Table of maximum atomic spin moment and gap between filled and empty levels for point defects in crystals that contain nitrogen

Listed below are 11 point defects in crystals that contain nitrogen with their maximum atomic spin moment and gap between filled and empty levels, all calculated with r2SCAN+D3(BJ) using the unnamed plane-wave code. The structures were not relaxed with the method used here but with r2SCAN.

| crystal | crystal structure | defect | max. spin moment of an atom (μB) | gap between filled and empty levels (eV) |
|---|---|---|---|---|
| AlGa2N3 | Imm2 | Hg-doped, cell of 30 atoms | 0.188 | 0.0 |
| BeSiN2 | Pna2_1 | In-doped, cell of 32 atoms | 0.232 | 0.0 |
| Sc3Al2GaN6 | R3 | Sc vacancy, cell of 23 atoms | 0.601 | 0.1 |
| Sc2InN3 | Immm | Ge-doped, cell of 30 atoms | 0.224 | 0.1 |
| Zr4BrN4Cl3 | – | Cl vacancy (site 1 of 2), sheet, cell of 35 atoms | 0.075 | 0.2 |
| Sc3AlIn2N6 | P31m | Sc vacancy, cell of 35 atoms | 0.573 | 0.3 |
| Ge2SiN4 | Cc | N vacancy (site 2 of 4), cell of 27 atoms | 0.096 | 0.4 |
| Ge3N4 | P31c | S-doped, cell of 28 atoms | 0.136 | 0.5 |
| Ga3AsN2 | Cmc2_1 | F interstitial, cell of 37 atoms | 0.244 | 0.6 |
| CsCSN | Pnma | B-doped, cell of 32 atoms | 0.288 | 0.8 |
| Al3BN4 | Cmc2_1 | Al interstitial, cell of 33 atoms | 0.158 | 0.9 |

Sorting by the gap between filled and empty levels gives no clear order in the maximum atomic spin moment.